### Computed values for point defects in crystals that contain titanium: change in volume per atom and distance to the site's neighbours

Here we have 8 point defects in crystals that contain titanium. For each one the table gives the change in volume per atom and distance to the site's neighbours. These are calculated values, from GFN1-xTB runs in tblite 0.8.0.

| crystal | crystal structure | defect | change in volume (%) | mean distance to neighbours (Å) |
|---|---|---|---|---|
| Ti8C5 | R-3m | Ta-doped, cell of 26 atoms | -3.7 | 2.1946 |
| Ti2C | I4_1/amd | N-doped, cell of 24 atoms | -0.5 | 2.1126 |
| HfTi4N5 | I4/m | 16.7% Zr | 0.0 | 2.1437 |
| Ti2CN | P-3m1 | 5.56% Hf | 0.8 | 2.2150 |
| TiC | rock salt | Si-doped, cell of 54 atoms | 2.2 | 2.4097 |
| Ti7C3N4 | R3m | 8.33% S | 3.1 | 2.3587 |
| Ti4C3 | C2/m | 25% Pb, +3% biaxial strain in the (10-10) plane | 7.9 | 2.3451 |
| TiO | P-62m | 16.7% Pb | 8.6 | 2.4448 |

Which crystal has the largest distance to the site's neighbours? It is TiO with 16.7% Pb, at 2.4448 Å. The smallest belongs to N-doped Ti2C, at 2.1126 Å. The change in volume per atom and the distance to the site's neighbours tend to rise together in this table. A crystal with a larger change in volume per atom will most often have a larger distance to the site's neighbours. A few may break the pattern. Here is a case that breaks the rule. Ti4C3 with 25% Pb has a change in volume per atom of 7.9 %, Si-doped TiC one of 2.2 %. So the change in volume per atom is larger for Ti4C3 with 25% Pb. Its distance to the site's neighbours is 2.3451 Å, though, and that is smaller than 2.4097 Å for Si-doped TiC.